Below you will find 12 crystals that contain antimony, together with their volume per atom and density. These numbers were calculated using SIESTA 5.4.2 and LDA. Only the mean atomic mass column was not calculated in this way: it is taken from the formula.

```
crystal      structure  mean atomic mass (u)  volume per atom (Å³)  density (g/cm³)
Al6SbAs5          P3m1                 54.86                  23.7             3.85
BSbAsN             R3m                 55.37                  16.6             5.52
AlBSbAs           P3m1                 58.62                  20.4             4.76
Ga3SbN2          I-4m2                 59.82                  16.0             6.23
Al2SbAs            R3m                 62.66                  25.5             4.07
BSb           P6_3/mmc                 66.28                  22.5             4.90
Zn3Sb       Cu3Au type                 79.47                  16.9             7.79
Ga3InSbAs3          Cm                 83.81                  25.2             5.52
In3SbAsP          P3m1                 95.35                  28.9             5.48
AlGaIn4Sb6          Cm                107.21                  32.1             5.55
Sb2Te2Se          R-3m                115.54                  29.6             6.47
Pb3SbN           Pm-3m                151.47                  25.3             9.95
```

The highest density in this table is that of Pb3SbN, 9.95 g/cm³, while the lowest is that of Al6SbAs5, 3.85 g/cm³. There is a tendency here: the higher the mean atomic mass, the higher the density. It does not hold for every pair. Not every pair follows this. The density of In3SbAsP (5.48 g/cm³) is lower than that of Ga3SbN2 (6.23 g/cm³), even though In3SbAsP has a higher mean atomic mass, 95.35 u against 59.82 u. Although the atoms in In3SbAsP are heavier than those in Ga3SbN2, In3SbAsP is less dense. This is because each atom has more room, 28.9 Å³ compared with 16.0 Å³, and density is mean atomic mass divided by volume per atom. Al2SbAs and BSbAsN form another exception: Al2SbAs has the higher mean atomic mass (62.66 u against 55.37 u), yet its density of 4.07 g/cm³ is lower than that of BSbAsN, which is 5.52 g/cm³. Al2SbAs is the less dense of the two even though its atoms are heavier. The reason is that they take up more room: a volume per atom of 25.5 Å³ against 16.6 Å³ for BSbAsN. Since density is mean atomic mass over volume per atom, the extra room outweighs the extra mass. Splitting the table in two is useful here: the 6 crystals that contain arsenic average 4.87 g/cm³ in density, and the others average 6.81 g/cm³.